Computed volume per atom, band gap and formation energy for crystals of three elements

This entry records the volume per atom, band gap and formation energy of 12 crystals of three elements. The values came from SCAN calculations run in GPAW.

```
crystal,structure,volume per atom (Å³),band gap (eV),formation energy (eV/atom)
HfSiC2,R3m,13.0,1.57,-0.118
Sc3TlC,Pm-3m,18.5,0.00,-0.885
Cd2TeSe,P3m1,31.5,0.56,-0.572
HfSiC2,P-4m2,13.0,0.00,-0.081
Cs2IBr,P4/mmm,44.1,4.43,-2.004
ZnBeS2,P-4m2,16.8,3.51,-1.103
LuZrHf2,Pmm2,23.2,0.00,0.027
Ga2SbAs,P3m1,25.6,0.00,-0.227
BaMg2As2,P-3m1,27.1,1.38,-1.099
Al4CuW,I4/mmm,17.3,0.00,-0.152
LiInGe,half-Heusler,20.8,0.00,-0.312
SrMg2As2,P-3m1,25.0,1.72,-1.115
```

The table showed a tendency for the band gap to be smaller in crystals whose formation energy was higher. One case ran the other way: HfSiC2 (R3m), with the higher formation energy (-0.118 eV/atom against -0.885 eV/atom for Sc3TlC), had a band gap of 1.57 eV, larger than the 0.00 eV of Sc3TlC.